**Data memo: volume per atom, formation energy and maximum atomic spin moment of crystals of space group C2/c that contain oxygen**

The table lists the volume per atom, formation energy and maximum atomic spin moment of 10 crystals of space group C2/c that contain oxygen, calculated with PBE+U in VASP 6.6.1.

| crystal | volume per atom (Å³) | formation energy (eV/atom) | max. spin moment of an atom (μB) |
|---|---|---|---|
| VCu2AgO4 | 13.75 | -1.339 | 0.0 |
| Mn2Se3O8 | 16.66 | -1.553 | 4.6 |
| K2ZnFe2O4 | 15.73 | -1.556 | 3.6 |
| Zn2CoSb2O8 | 11.70 | -1.764 | 2.7 |
| FeCuW2O8 | 11.63 | -1.870 | 3.8 |
| ScCoSb2O6 | 13.42 | -2.093 | 3.1 |
| MgCoGe2O6 | 11.35 | -2.181 | 2.7 |
| Li2V4O9 | 10.23 | -2.457 | 1.1 |
| VPbP2O8 | 13.63 | -2.557 | 1.0 |
| NaVSiO5 | 11.42 | -2.629 | 0.0 |

Mn2Se3O8 has the largest volume per atom in the table, 16.66 Å³, and Li2V4O9 the smallest, 10.23 Å³. Sorting by formation energy shows a tendency: a higher formation energy is usually paired with a larger volume per atom. One exception is FeCuW2O8 against VPbP2O8: FeCuW2O8 has the higher formation energy (-1.870 eV/atom against -2.557 eV/atom), yet its volume per atom is smaller (11.63 Å³ against 13.63 Å³). Likewise, Li2V4O9 and NaVSiO5 do not follow the tendency: although the formation energy of Li2V4O9 (-2.457 eV/atom) is higher than that of NaVSiO5 (-2.629 eV/atom), the volume per atom of Li2V4O9 (10.23 Å³) is smaller than that of NaVSiO5 (11.42 Å³).